Crystals with the wurtzite structure compared by minimum direct gap and lattice parameter c

Here are 11 crystals with the wurtzite structure, with their minimum direct gap and lattice parameter c as calculated with PW91 using VASP 6.6.1. The column for mean atomic mass is the exception here: it is read off the formula, not computed.

\begin{tabular}{lrrr}
\hline
crystal & minimum direct gap (eV) & mean atomic mass (u) & c (Å) \\
\hline
ZnTe & 1.096 & 96 & 7.1726 \\
InP & 0.484 & 73 & 6.9006 \\
GaAs & 0.164 & 72 & 6.6726 \\
ZnSe & 1.175 & 72 & 6.6512 \\
AlAs & 1.699 & 51 & 6.6462 \\
CuCl & 0.587 & 49 & 6.3175 \\
ZnS & 2.068 & 49 & 6.3062 \\
ZnO & 0.747 & 41 & 5.2984 \\
GaN & 1.727 & 42 & 5.2433 \\
AlN & 4.097 & 20 & 5.0155 \\
BN & 8.261 & 12 & 4.2242 \\
\hline
\end{tabular}

BN tops the list for minimum direct gap with 8.261 eV, while GaAs comes last with 0.164 eV. As a rule, the lattice parameter c falls as the minimum direct gap rises in this table.

AlAs and ZnO go against this tendency. AlAs has the larger minimum direct gap (1.699 eV against 0.747 eV), yet its lattice parameter c is larger than that of ZnO: 6.6462 Å compared with 5.2984 Å. A further case is ZnTe set beside GaAs. Here the larger minimum direct gap belongs to ZnTe, 1.096 eV against 0.164 eV, yet ZnTe comes out with a lattice parameter c of 7.1726 Å, which is larger than the 6.6726 Å of GaAs. Among the 3 crystals that contain nitrogen, the mean minimum direct gap is 4.695 eV. For all the others it is 1.002 eV.